Table of density of states near the Fermi level, work function and surface energy for films with (010) faces

For 16 films with (010) faces, the table gives the density of states near the Fermi level, work function and surface energy. The values come from calculations with PBEsol, carried out in VASP.

| crystal | crystal structure | film | DOS within 0.2 eV of the Fermi level (states/eV per atom) | work function (eV) | surface energy (J/m²) |
|---|---|---|---|---|---|
| PtRu5(010) | Pmmn | 12.9 Å | 1.22 | 5.3 | 3.342 |
| Au3Pt(010) | C2/m | 7.1 Å | 0.41 | 5.2 | 1.464 |
| Al3CoRhRu(010) | Amm2 | 8.3 Å | 0.72 | 4.8 | 2.519 |
| NbW(010) | Cmmm | 6.8 Å | 1.00 | 4.8 | 3.053 |
| PdPtGe2(010) | Pmn2_1 | 11.4 Å | 0.32 | 4.7 | 1.534 |
| CoNiSiGe(010) | P2_1/m | 9.8 Å | 0.47 | 4.7 | 2.043 |
| TiNbSi4(010) | P2_1/m | 5.4 Å | 0.49 | 4.6 | 1.794 |
| TaWMo2Si8(010) | Cmm2 | 3.9 Å | 1.12 | 4.5 | 2.530 |
| HfMoAs2(010) | Imm2 | 5.3 Å | 0.83 | 4.5 | 2.220 |
| CuAuTe(010) | Cmcm | 13.3 Å | 0.27 | 4.3 | 0.279 |
| Al2CuRh(010) | C2/m | 8.6 Å | 0.47 | 4.3 | 1.805 |
| TaNbAl6(010) | C2/m | 3.8 Å | 1.00 | 4.3 | 2.196 |
| Hf3Ti2C5(010) | Immm | 9.0 Å | 0.18 | 4.2 | 1.878 |
| ZrHf2C3(010) | Immm | 6.9 Å | 0.18 | 4.0 | 1.946 |
| ZrWSi(010) | Ima2 | 12.5 Å | 0.79 | 3.5 | 2.931 |
| ZrTiN2(010) | C2/m | 14.0 Å | 0.39 | 2.8 | 2.718 |

The 3 crystals that contain tungsten have a mean density of states near the Fermi level of 0.97 states/eV per atom. The others average 0.53 states/eV per atom. The density of states near the Fermi level broadly follows the surface energy. ZrHf2C3(010) and Au3Pt(010) form an exception. The surface energy of ZrHf2C3(010) (1.946 J/m²) is higher than that of Au3Pt(010) (1.464 J/m²). Even so, the density of states near the Fermi level of ZrHf2C3(010) (0.18 states/eV per atom) is lower than that of Au3Pt(010) (0.41 states/eV per atom). The tendency also fails for ZrTiN2(010) and TiNbSi4(010). The surface energy is higher for ZrTiN2(010) (2.718 J/m²) than for TiNbSi4(010) (1.794 J/m²). The density of states near the Fermi level, by contrast, is lower for ZrTiN2(010) (0.39 states/eV per atom) than for TiNbSi4(010) (0.49 states/eV per atom).